Overview of elastic constant C12, band gap and Young's modulus in crystals of space group P3m1

This table collects calculated elastic constant C12, band gap and Young's modulus for 9 crystals of space group P3m1. The calculations used PBE and were carried out in GPAW. Unlike the other columns, the mean atomic mass follows from the formula alone.

\begin{tabular}{lrrrr}
\hline
crystal & mean atomic mass (u) & C12 (GPa) & band gap (eV) & Young's modulus (GPa) \\
\hline
In2SbP & 95.6 & 32.11 & 0.000 & 57.5 \\
Zn4Te2SeS & 78.5 & 36.82 & 0.369 & 63.5 \\
MgCd3Te4 & 109.0 & 28.69 & 0.933 & 34.9 \\
Ge3C & 57.5 & 58.06 & 0.000 & 119.5 \\
Hg3TeSeS & 140.1 & 31.20 & 0.000 & 35.7 \\
CdHgSeS & 106.0 & 40.27 & 0.000 & 40.2 \\
HgCdTe2 & 142.1 & 27.42 & 0.000 & 34.5 \\
VAlC2 & 25.5 & 214.33 & 0.000 & 154.5 \\
AlIn3N4 & 53.4 & 97.47 & 0.189 & 159.6 \\
\hline
\end{tabular}

Of the crystals in the table, AlIn3N4 has the highest Young's modulus, at 159.6 GPa, and HgCdTe2 has the lowest Young's modulus, at 34.5 GPa. The Young's modulus mostly decreases as the mean atomic mass increases, with some exceptions. One exception is Hg3TeSeS compared with MgCd3Te4. Its mean atomic mass of 140.1 u exceeds the 109.0 u of MgCd3Te4, while its Young's modulus of 35.7 GPa is higher than the 34.9 GPa of MgCd3Te4. Crystals that contain tellurium, 4 in total, average 42.1 GPa in Young's modulus, compared with 106.3 GPa for the remaining ones.

Measured band gaps are usually larger than those calculated with PBE.